## Bulk modulus, shear modulus and formation energy of crystals of four elements

Calculations with SevenNet-l3i5, run in SevenNet 0.13.0, gave the bulk modulus, shear modulus and formation energy of 14 crystals of four elements, which are listed in the table.

| crystal | structure | bulk modulus (GPa) | shear modulus (GPa) | formation energy (eV/atom) |
|---|---|---|---|---|
| AlInBiP | P3m1 | 44 | 19 | -0.10 |
| LiVGaS4 | Imma | 58 | 17 | -0.81 |
| Zn3Si2GeP6 | P31m | 60 | 25 | -0.19 |
| ZnCdSi2As4 | I-4 | 61 | 22 | -0.16 |
| MgInHC | P4/mmm | 70 | 32 | 0.53 |
| GaInAsN | R3m | 73 | 27 | -0.08 |
| Zn2Si2GeO8 | C2/m | 77 | 42 | -1.98 |
| Mg2Zn2CdO5 | R3m | 115 | 34 | -1.79 |
| MgZn8SnO10 | P-4 | 116 | 26 | -1.48 |
| Ba2ZrRuO6 | P4/mmm | 153 | 84 | -2.46 |
| Sr2HfRuO6 | C2/m | 167 | 55 | -2.58 |
| TaNbVSi6 | P2 | 186 | 69 | -0.48 |
| Zr6HfTiN8 | P2/m | 243 | 123 | -1.72 |
| Co3Ru3WMo | Pm | 273 | 65 | -0.07 |

A higher bulk modulus tended to go with a higher shear modulus in this set. Comparing MgZn8SnO10 with MgInHC went against the tendency: the bulk modulus of MgZn8SnO10 was higher (116 GPa against 70 GPa), yet its shear modulus was lower (26 GPa against 32 GPa). The bulk modulus ranged from 44 GPa for AlInBiP to 273 GPa for Co3Ru3WMo, so these two crystals had the lowest and the highest bulk modulus in the set. The 3 crystals that contain ruthenium had a mean bulk modulus of 198 GPa, against 100 GPa for the remaining crystals.